### Table of defect formation energy, outward shift of the neighbours and maximum shift of a host atom: point defects in crystals that contain silicon

Listed here are the defect formation energy, outward shift of the neighbours and maximum shift of a host atom of 11 point defects in crystals that contain silicon, as obtained from PBEsol calculations run in GPAW.

<table>
<tr><th>crystal</th><th>crystal structure</th><th>defect</th><th>defect formation energy (eV)</th><th>mean outward shift of neighbours (Å)</th><th>max. shift of a host atom (Å)</th></tr>
<tr><td>HfSi2</td><td>Cmcm</td><td>Si vacancy (next to 6 Hf and 2 Si), cell of 29 atoms</td><td>1.05</td><td>−0.052</td><td>0.3</td></tr>
<tr><td>ZrSiTe</td><td>P4/nmm</td><td>Si vacancy, cell of 23 atoms</td><td>2.56</td><td>0.015</td><td>0.1</td></tr>
<tr><td>Si7Ge</td><td>C2/m</td><td>Ge-on-Si antisite (site 1 of 7), cell of 32 atoms</td><td>0.06</td><td>0.034</td><td>0.0</td></tr>
<tr><td>SiGe</td><td>Cm</td><td>Si vacancy (site 1 of 6), cell of 35 atoms</td><td>3.01</td><td>−0.345</td><td>0.7</td></tr>
<tr><td>Ta3NbSi4C8</td><td>I-4m2</td><td>Si-on-Ta antisite (site 2 of 2), cell of 32 atoms</td><td>−0.89</td><td>−0.139</td><td>0.1</td></tr>
<tr><td>W2MoSi6</td><td>C222</td><td>Si vacancy (next to 3 Mo, 5 Si and 2 W), cell of 35 atoms</td><td>1.36</td><td>−0.059</td><td>0.2</td></tr>
<tr><td>SiGe2C</td><td>P-4m2</td><td>Ge-on-Si antisite, cell of 32 atoms</td><td>0.10</td><td>0.031</td><td>0.0</td></tr>
<tr><td>Si5Ge2</td><td>Cm</td><td>Si vacancy (site 8 of 10), cell of 27 atoms</td><td>3.14</td><td>−0.384</td><td>0.6</td></tr>
<tr><td>SiC</td><td>R3m</td><td>Si-on-C antisite (site 2 of 5), cell of 40 atoms</td><td>5.06</td><td>0.231</td><td>0.3</td></tr>
<tr><td>SiGeN2O</td><td>Cm</td><td>Ge vacancy, cell of 29 atoms</td><td>10.18</td><td>−0.098</td><td>0.5</td></tr>
<tr><td>Si2Ge2Sn</td><td>Cm</td><td>Si-on-Ge antisite (next to 3 Si and 1 Sn), cell of 30 atoms</td><td>0.06</td><td>−0.040</td><td>0.0</td></tr>
</table>

Of the crystals in the table, the Ge vacancy in SiGeN2O has the highest defect formation energy (10.18 eV) and the Si-on-Ta antisite in Ta3NbSi4C8 the lowest (−0.89 eV). There is a tendency for the maximum shift of a host atom to be larger when the defect formation energy is higher. One exception is the Ge-on-Si antisite in SiGe2C. Its defect formation energy is higher than that of the Si-on-Ta antisite in Ta3NbSi4C8 (0.10 eV against −0.89 eV), and still its maximum shift of a host atom, at 0.0 Å, is smaller than that of the Si-on-Ta antisite in Ta3NbSi4C8, at 0.1 Å.